# Lattice parameter a, density and lattice parameter b of crystals of space group Ccce

The following lattice parameter a, density and lattice parameter b values were obtained from GPAW 26.7.0 calculations with PBE. The set comprised 6 crystals of space group Ccce. The mean atomic mass was not a result of the calculations. It followed from the chemical formula. PBE usually gave volumes slightly larger than measured, and therefore densities slightly too low.

```
crystal  a (Å)  density (g/cm³)  mean atomic mass (u)  b (Å)
InSn4     6.62            6.744                117.93  12.56
CuSn4     6.45            7.297                107.68  11.90
PdSn4     6.54            7.803                116.25  11.71
In4Au     6.40            8.470                131.25  12.35
AuSn4     6.67            8.534                134.36  11.96
AuBi4     6.71           11.192                206.58  13.33
```

The upper end of the lattice parameter b range was 13.33 Å, for AuBi4. The lower end was 11.71 Å, for PdSn4. In most cases, the crystals with the larger lattice parameter b also showed the higher mean atomic mass.

The trend did not hold for InSn4 compared with AuSn4. Although InSn4 had the larger lattice parameter b (12.56 Å versus 11.96 Å), its mean atomic mass (117.93 u) was lower than that of AuSn4 (134.36 u). The 3 crystals that contain gold had a mean lattice parameter b of 12.55 Å, the others one of 12.06 Å.